Crystals of space group Immm that contain oxygen: Young's modulus, longitudinal speed of sound, transverse speed of sound and bulk modulus

Listed in this table are 11 crystals of space group Immm that contain oxygen, together with their Young's modulus, longitudinal speed of sound, transverse speed of sound and bulk modulus. All values were calculated with PBE using VASP 6.6.1.

```
crystal,Young's modulus (GPa),longitudinal speed of sound (km/s),transverse speed of sound (km/s),bulk modulus (GPa)
Si2GeSnO8,333.58,8.61,4.9,225.6
Mg4ZnO5,255.19,8.41,5.0,154.8
TiSiSn2O8,263.81,7.77,4.3,199.6
Mg4CdO5,224.45,7.62,4.4,145.0
SiGeSn2O8,275.30,7.58,4.2,203.3
Hf2SiGeO8,289.84,7.05,3.9,222.9
HfGeSn2O8,233.48,6.53,3.6,183.1
ZrHf3O8,260.85,6.48,3.5,208.8
Hf2GeSnO8,251.95,6.46,3.5,195.6
TaBi2SbO8,155.77,5.29,2.7,146.1
Li2Ag2SO,26.23,3.66,1.5,45.9
```

The values of Young's modulus lie between 26.23 GPa, found for Li2Ag2SO, and 333.58 GPa, found for Si2GeSnO8. Taken as a whole, the table shows a higher bulk modulus for crystals whose Young's modulus is higher. An exception is found in Mg4ZnO5 and HfGeSn2O8. The Young's modulus of Mg4ZnO5 is higher (255.19 GPa against 233.48 GPa), but its bulk modulus, at 154.8 GPa, is lower than that of HfGeSn2O8, at 183.1 GPa. The mean Young's modulus is 290.63 GPa for the 4 crystals that contain silicon, as against 201.13 GPa for the rest of the table.